## Band gaps across a set of crystals with the zinc-blende structure

For 8 crystals with the zinc-blende structure, we calculated the band gaps with LDA in Elk, and the results are listed in the table. Before these calculations, the structures had been relaxed with r2SCAN, which is not the method used for the values here. One column is not a result of the calculations at all: the mean atomic mass is given by the formula.

```
crystal  mean atomic mass (u)  band gap (eV)
MgSe                     51.6           2.40
GaAs                     72.3           0.23
BN                       12.4           4.36
GaP                      50.3           1.44
LiBr                     43.4           4.64
GaSb                     95.7           0.00
GeS                      52.3           0.00
CdSe                     95.7           0.27
```

In most cases, going to a crystal with a larger band gap brings a lower mean atomic mass. CdSe and GeS run against this: CdSe has the larger band gap (0.27 eV against 0.00 eV), yet its mean atomic mass is higher (95.7 u against 52.3 u). Consider GaP 1.44 eV, GaAs 0.23 eV, GaSb 0.00 eV. One element is replaced by the next one down its group each time, and each time the band gap goes down.